# The mean nearest-neighbour distance, work function and surface energy of films with (001) faces

Using VASP 6.6.1 at the PBEsol level, we calculated the mean nearest-neighbour distance, work function and surface energy of 10 films with (001) faces. The table summarizes the results.

| crystal | crystal structure | film | mean nearest-neighbour distance (Å) | work function (eV) | surface energy (J/m²) |
|---|---|---|---|---|---|
| Co(001) | fcc | 3.5 Å | 2.3331 | 4.7 | 2.877 |
| TaSi2(001) | I4/mmm | 12.2 Å | 2.5772 | 4.2 | 2.155 |
| MgHg2(001) | I4/mmm | 8.8 Å | 3.0009 | 4.2 | 0.741 |
| Cd(001) | I4/mmm | 7.2 Å | 2.9508 | 4.0 | 0.917 |
| HfTiSi(001) | Cmcm | 10.7 Å | 2.6397 | 3.9 | 1.635 |
| Ta(001) | bcc | 11.5 Å | 2.7851 | 3.9 | 2.791 |
| Al2Co(001) | I4/mmm | 4.1 Å | 2.4937 | 3.9 | 1.688 |
| Ti2CrN3(001) | Immm | 4.4 Å | 2.0261 | 3.6 | 3.020 |
| Sr2AuC(001) | Cmcm | 7.5 Å | 2.6721 | 3.0 | 0.589 |
| CaSi(001) | Cmcm | 3.9 Å | 2.6537 | 2.8 | 0.966 |

- Ti2CrN3(001) has the highest surface energy in the table at 3.020 J/m², while Sr2AuC(001) has the lowest at 0.589 J/m².
- Crystals with a larger mean nearest-neighbour distance tend to have a lower surface energy.
- The trend does not hold for Ta(001) and HfTiSi(001). Although the mean nearest-neighbour distance of Ta(001) is larger (2.7851 Å versus 2.6397 Å), its surface energy, 2.791 J/m², is higher than that of HfTiSi(001), 1.635 J/m².
- The comparison of Cd(001) with Sr2AuC(001) shows the same kind of deviation, as Cd(001) has a larger mean nearest-neighbour distance, 2.9508 Å compared with 2.6721 Å, and nevertheless a higher surface energy, 0.917 J/m² compared with 0.589 J/m².
- A nearly equal mean nearest-neighbour distance does not imply a similar surface energy: HfTiSi(001) and Sr2AuC(001) show 2.6397 Å and 2.6721 Å, but 1.635 J/m² and 0.589 J/m².